**Calculated volume per atom and density of crystals of three elements**

We calculated the volume per atom and density of 7 crystals of three elements with PBEsol in VASP, and the table summarizes the results. No calculation was needed for the mean atomic mass, since it follows from the formula.

```
crystal           volume per atom (Å³)  density (g/cm³)  mean atomic mass (u)
TiVRe (Imma)                     15.07             10.5                    95
CsW3Cl9 (P-3)                    26.17              4.9                    77
Zn8TeS7 (P3m1)                   20.24              4.5                    55
ReTcB4 (C2/m)                     8.94             10.1                    54
BaMg2P2 (I4/mmm)                 23.28              3.5                    50
LiAgO (Cmme)                     14.36              5.0                    44
Na4ICl3 (Pm-3m)                  25.10              2.7                    41
```

- Crystals with a larger volume per atom mostly have a lower density, though this is a tendency and not a strict rule.
- The trend does not hold for CsW3Cl9 and BaMg2P2. The volume per atom is 26.17 Å³ for CsW3Cl9 and 23.28 Å³ for BaMg2P2, while the density is 4.9 g/cm³ and 3.5 g/cm³ respectively, so the density of CsW3Cl9 is higher.
- Comparing CsW3Cl9 with BaMg2P2, the heavier atoms of CsW3Cl9 (77 u on average, against 50 u) explain why it is denser despite its larger volume per atom.
- The volume per atom is largest for CsW3Cl9 (26.17 Å³) and smallest for ReTcB4 (8.94 Å³).